## Results for crystals of space group Pm that contain sulfur: mean nearest-neighbour distance, lattice parameter b, effective electron mass and effective hole mass

Listed below are 7 crystals of space group Pm that contain sulfur together with their mean nearest-neighbour distance, lattice parameter b, effective electron mass and effective hole mass. Each value comes from a calculation with PBE+D3(BJ) in VASP.

| crystal | mean nearest-neighbour distance (Å) | b (Å) | electron mass (mₑ) | hole mass (mₑ) |
|---|---|---|---|---|
| Sb8Te4SeS7 | 2.632 | 3.9831 | 0.258 | 0.51 |
| W2Mo2Te5SeS2 | 2.568 | 3.3797 | 0.446 | 1.50 |
| Sb8Se3S9 | 2.567 | 3.8750 | 0.422 | 0.91 |
| W3MoTe2Se5S | 2.532 | 3.3202 | 0.607 | 0.99 |
| W3MoTe2Se4S2 | 2.503 | 3.3015 | 0.555 | 0.91 |
| Mo4Te2SeS5 | 2.463 | 3.2496 | 0.629 | 0.91 |
| ZrHfSeS5 | 2.380 | 3.6138 | 0.315 | 0.62 |

In most cases, a larger effective electron mass goes together with a smaller lattice parameter b. Comparing Sb8Se3S9 with ZrHfSeS5 shows an exception. The effective electron mass of Sb8Se3S9 is larger (0.422 mₑ against 0.315 mₑ), while its lattice parameter b is larger (3.8750 Å against 3.6138 Å). The mean lattice parameter b is 3.3127 Å for the 4 crystals that contain molybdenum, and 3.8240 Å for all the others. The lattice parameter b ranges from 3.2496 Å for Mo4Te2SeS5 to 3.9831 Å for Sb8Te4SeS7. The calculations do not establish that every crystal here can be made, and a few exist only on paper.